Calculated ionisation energy, minimum direct gap and electron affinity of films that contain tellurium

The table below covers 6 films that contain tellurium. For each one it gives the ionisation energy, minimum direct gap and electron affinity as I computed them with rev-vdW-DF2 in VASP. The crystal structures come from a prior PBEsol relaxation.

```
crystal,crystal structure,film,ionisation energy (eV),minimum direct gap (eV),electron affinity (eV)
Ge4Sn2Te3Se3(010),Cm,12.5 Å,4.734,0.581,4.30
PbTe(001),rock salt,16.1 Å,4.706,0.774,3.93
Pb2TeS(110),P4/mmm,6.3 Å,4.527,0.867,3.67
InTlTe2(101),I4/mcm,5.4 Å,5.067,0.905,4.16
LiSbTe2(100),P-42_1m,7.3 Å,5.201,0.965,4.36
In2TeS(100),Pmn2_1,4.2 Å,5.464,1.160,4.54
```

The minimum direct gap ranges from 0.581 eV for Ge4Sn2Te3Se3(010) up to 1.160 eV for In2TeS(100). I see a tendency for a higher ionisation energy to come with a larger minimum direct gap, with a few entries that don't follow it. I'd point to Ge4Sn2Te3Se3(010) and Pb2TeS(110) as one exception. The ionisation energy is 4.734 eV for Ge4Sn2Te3Se3(010) and 4.527 eV for Pb2TeS(110), while the minimum direct gap is 0.581 eV for Ge4Sn2Te3Se3(010) and 0.867 eV for Pb2TeS(110), so the minimum direct gap of Ge4Sn2Te3Se3(010) is smaller despite its higher ionisation energy.